Crystals of space group R3m that contain oxygen: maximum atomic spin moment and formation energy

For 11 crystals of space group R3m that contain oxygen, the table gives the maximum atomic spin moment and formation energy as calculated with PBE+U using VASP. The mean atomic mass is not a calculated result but follows from the formula.

| crystal | max. spin moment of an atom (μB) | formation energy (eV/atom) | mean atomic mass (u) |
|---|---|---|---|
| LiCo2Rh3O8 | 2.64 | -1.39 | 40.1 |
| Co5NiO8 | 2.65 | -1.35 | 34.4 |
| Cr3PO7 | 2.97 | -2.30 | 27.2 |
| Cr3SbO7 | 2.97 | -1.89 | 35.4 |
| Cr3AsO7 | 2.98 | -1.95 | 31.2 |
| LiCr11O17 | 3.39 | -2.16 | 29.3 |
| FeCo4AgO8 | 4.20 | -1.23 | 37.7 |
| LiFe3Co2O8 | 4.22 | -1.62 | 30.0 |
| MgZnFe4O8 | 4.27 | -1.93 | 31.5 |
| LiCr3Fe2O8 | 4.28 | -2.15 | 28.8 |
| LiMn5O8 | 4.55 | -2.02 | 29.3 |

In most cases, a crystal with a higher formation energy also has a higher mean atomic mass. LiFe3Co2O8 has a higher formation energy than MgZnFe4O8 (-1.62 eV/atom against -1.93 eV/atom). Its mean atomic mass, at 30.0 u, is nevertheless lower than the 31.5 u of MgZnFe4O8. The formation energy ranges from -2.30 eV/atom for Cr3PO7 to -1.23 eV/atom for FeCo4AgO8. The series Cr3PO7 -2.30 eV/atom, Cr3AsO7 -1.95 eV/atom, Cr3SbO7 -1.89 eV/atom changes a single element down its group, and the formation energy increases throughout.